For 17 crystals of space group Pm, the following table gives the formation energies. These values come from calculations with PBE, carried out in SIESTA. Mean atomic mass is included for comparison, but it comes from the formula and not from the calculations.

```
crystal,formation energy (eV/atom),mean atomic mass (u)
TiV4RuW2O20,-2.1902,37
SiGe3Sn2N8,-0.0246,43
Ta2NbAsO10,-2.2192,49
TiCo2PtSi4,-0.4813,59
HfCo2Si4Ge,-0.2625,60
Ti3PtSi3Ge,-0.4472,62
HfCo2PdSi4,-0.4067,64
Co3PtSi3Ge,-0.4566,66
Zr3TaSi4,-0.8144,71
Al2Ga2Sb3N,-0.0643,72
MgZn2CdSe4,-0.7958,73
TiNiMo2Ge8,-0.1016,73
GaFe3Mo3Ge,0.0378,75
Ta2Nb2AsP3,-0.8830,89
BaHgSeO,-1.4437,108
Pt6Si5Ge,-0.5704,115
PdPt5SiGe2,-0.4307,139
```

The mean atomic mass does not appear to follow the formation energy in any clear way for these crystals.